## Results for crystals of space group I4/mmm: density and mean nearest-neighbour distance

Listed below are 7 crystals of space group I4/mmm together with their density and mean nearest-neighbour distance. These values were obtained from MACE-MPA-0 calculations in MACE. It should be kept in mind that the mean atomic mass follows from the composition and was not calculated.

```
crystal	mean atomic mass (u)	density (g/cm³)	mean nearest-neighbour distance (Å)
Y2AuO4	62.7	7.430	2.20
La2ZnO4	58.2	6.877	2.15
TiGe2	64.4	6.478	2.76
VPd3	92.6	10.369	2.75
SnPb2Se3	128.3	7.255	3.05
GaIn3	103.5	6.839	3.29
Ca2CuCl2O2	35.2	3.454	2.35
```

The largest mean nearest-neighbour distance in the table belongs to GaIn3 (3.29 Å). The smallest belongs to La2ZnO4 (2.15 Å). As a rule, though not without exceptions, the crystals with the larger mean nearest-neighbour distance are also those with the higher mean atomic mass. This does not hold for TiGe2 and VPd3. The mean nearest-neighbour distance is 2.76 Å for TiGe2 and 2.75 Å for VPd3, whereas the mean atomic mass is 64.4 u for TiGe2 and 92.6 u for VPd3, so that the mean atomic mass of TiGe2 is lower.